Crystals that contain carbon compared by maximum zone-centre phonon frequency without LO shift and shear modulus

We report here the maximum zone-centre phonon frequency without LO shift and shear modulus of 9 crystals that contain carbon. Each value comes from an rVV10 calculation run in the unnamed plane-wave code.

<table>
<tr><th>crystal</th><th>structure</th><th>max. phonon at Γ, no LO shift (cm⁻¹)</th><th>shear modulus (GPa)</th></tr>
<tr><td>CuH12C4N20F2</td><td>P4nc</td><td>3413.4</td><td>17.2</td></tr>
<tr><td>H2SeC6S2I2</td><td>P-1</td><td>3132.8</td><td>8.9</td></tr>
<tr><td>PH2SeC8F3</td><td>P-1</td><td>3150.2</td><td>7.5</td></tr>
<tr><td>H2C9S2I2N2</td><td>P-1</td><td>3104.7</td><td>7.4</td></tr>
<tr><td>NiH12C12N2Cl4</td><td>P-1</td><td>3159.3</td><td>6.4</td></tr>
<tr><td>H7C14IN2</td><td>P-1</td><td>3117.1</td><td>6.2</td></tr>
<tr><td>H3Se2C4NO</td><td>P-1</td><td>3059.1</td><td>5.8</td></tr>
<tr><td>HgH4C3I2N</td><td>P-1</td><td>3066.1</td><td>4.8</td></tr>
<tr><td>As2TeH4C</td><td>P2_1/c</td><td>2073.4</td><td>3.1</td></tr>
</table>

When the crystals are compared pairwise, the one with the higher shear modulus mostly has the higher maximum zone-centre phonon frequency without LO shift too. Against this trend, H2SeC6S2I2 has a higher shear modulus than NiH12C12N2Cl4 (8.9 GPa versus 6.4 GPa), and still the maximum zone-centre phonon frequency without LO shift of H2SeC6S2I2 is lower: 3132.8 cm⁻¹ against 3159.3 cm⁻¹. The highest maximum zone-centre phonon frequency without LO shift in the table belongs to CuH12C4N20F2, at 3413.4 cm⁻¹, and the lowest to As2TeH4C, at 2073.4 cm⁻¹.